Calculated longitudinal speed of sound and bulk modulus for crystals that contain iron

Calculated data: longitudinal speed of sound and bulk modulus of 16 crystals that contain iron. Method: EAM. Program: LAMMPS. Unlike the other columns, the mean atomic mass is derived from the formula.

```json
[
  {"crystal": "Ta3Fe", "structure": "Fm-3m", "longitudinal speed of sound (km/s)": 3.846, "mean atomic mass (u)": 149.7, "bulk modulus (GPa)": 173},
  {"crystal": "Fe2NiPt", "structure": "I4/mmm", "longitudinal speed of sound (km/s)": 4.260, "mean atomic mass (u)": 91.4, "bulk modulus (GPa)": 173},
  {"crystal": "FeCoNiPt", "structure": "P4/mmm", "longitudinal speed of sound (km/s)": 4.345, "mean atomic mass (u)": 92.1, "bulk modulus (GPa)": 178},
  {"crystal": "Fe3Ni4Pd2Pt3", "structure": "Pmm2", "longitudinal speed of sound (km/s)": 4.348, "mean atomic mass (u)": 100.0, "bulk modulus (GPa)": 179},
  {"crystal": "Fe3Ni2Pt", "structure": "Cmmm", "longitudinal speed of sound (km/s)": 4.372, "mean atomic mass (u)": 80.0, "bulk modulus (GPa)": 160},
  {"crystal": "FeNiPdPt", "structure": "P4/mmm", "longitudinal speed of sound (km/s)": 4.385, "mean atomic mass (u)": 104.0, "bulk modulus (GPa)": 180},
  {"crystal": "FeNi4Pd2Pt", "structure": "P4mm", "longitudinal speed of sound (km/s)": 4.609, "mean atomic mass (u)": 87.3, "bulk modulus (GPa)": 174},
  {"crystal": "Fe3Ni4Pt", "structure": "Pmmm", "longitudinal speed of sound (km/s)": 4.686, "mean atomic mass (u)": 74.7, "bulk modulus (GPa)": 164},
  {"crystal": "Fe4Co2NiPd", "structure": "Pmma", "longitudinal speed of sound (km/s)": 4.797, "mean atomic mass (u)": 63.3, "bulk modulus (GPa)": 145},
  {"crystal": "FeNi6Pt", "structure": "Pmm2", "longitudinal speed of sound (km/s)": 4.859, "mean atomic mass (u)": 75.4, "bulk modulus (GPa)": 179},
  {"crystal": "FeCoNiPd", "structure": "Pmmm", "longitudinal speed of sound (km/s)": 4.888, "mean atomic mass (u)": 70.0, "bulk modulus (GPa)": 155},
  {"crystal": "FeCo2Cu", "structure": "P4/mmm", "longitudinal speed of sound (km/s)": 4.975, "mean atomic mass (u)": 59.3, "bulk modulus (GPa)": 144},
  {"crystal": "FeNi6Pt", "structure": "Fm-3m", "longitudinal speed of sound (km/s)": 5.084, "mean atomic mass (u)": 75.4, "bulk modulus (GPa)": 195},
  {"crystal": "Fe2CoNi2", "structure": "R3m", "longitudinal speed of sound (km/s)": 5.128, "mean atomic mass (u)": 57.6, "bulk modulus (GPa)": 152},
  {"crystal": "Fe4CoNi5", "structure": "P4/mmm", "longitudinal speed of sound (km/s)": 5.139, "mean atomic mass (u)": 57.6, "bulk modulus (GPa)": 147},
  {"crystal": "Fe5Co4Ni", "structure": "R-3m", "longitudinal speed of sound (km/s)": 5.575, "mean atomic mass (u)": 57.4, "bulk modulus (GPa)": 176}
]
```

Fe5Co4Ni has the highest longitudinal speed of sound in the table, 5.575 km/s. Ta3Fe has the lowest longitudinal speed of sound, 3.846 km/s. Mean atomic mass and longitudinal speed of sound tend to move in opposite directions. Where the mean atomic mass is higher, the longitudinal speed of sound is mostly lower. Compare FeNi6Pt (Fm-3m) with Fe4Co2NiPd. FeNi6Pt (Fm-3m) has the higher mean atomic mass (75.4 u against 63.3 u), but its longitudinal speed of sound is higher (5.084 km/s against 4.797 km/s).

These calculations do not show whether all of these crystals can be made. Some exist only on paper.